The following table contains calculated values of the substitution energy and change in volume per atom for 9 tantalum-doped crystals. The calculations were carried out in VASP 6.6.1 with LDA.

| crystal | crystal structure | defect | substitution energy (eV) | change in volume (%) |
|---|---|---|---|---|
| SnO2 | P4_2/mnm | Ta-doped, cell of 24 atoms | -2.84 | 0.9 |
| HfN | rock salt | Ta-doped, cell of 32 atoms | 1.74 | -0.5 |
| YAg2 | I4/mmm | Ta-doped, cell of 27 atoms | 2.62 | -2.0 |
| HfTiC2 | R-3m | Ta-doped, cell of 28 atoms | -0.15 | 0.7 |
| Nb | bcc | Ta-doped, cell of 32 atoms | -0.02 | 0.0 |
| BaZrO3 | cubic perovskite | Ta-doped, cell of 35 atoms | 1.97 | -1.1 |
| TiSi2 | Cmcm | Ta-doped, cell of 30 atoms | 0.81 | 0.5 |
| WMoO6 | P4mm | Ta-doped, cell of 32 atoms | -0.50 | 0.9 |
| ZrHf2Al | Pmm2 | Ta-doped, cell of 32 atoms | 0.37 | -0.6 |

For most entries, a larger change in volume per atom is accompanied by a lower substitution energy. This does not hold for Ta-doped HfN and Ta-doped ZrHf2Al. The change in volume per atom of Ta-doped HfN is larger (-0.5 % against -0.6 %), but its substitution energy is higher (1.74 eV against 0.37 eV). The defects are neutral, and their energies refer to atoms exchanged with the pure elements.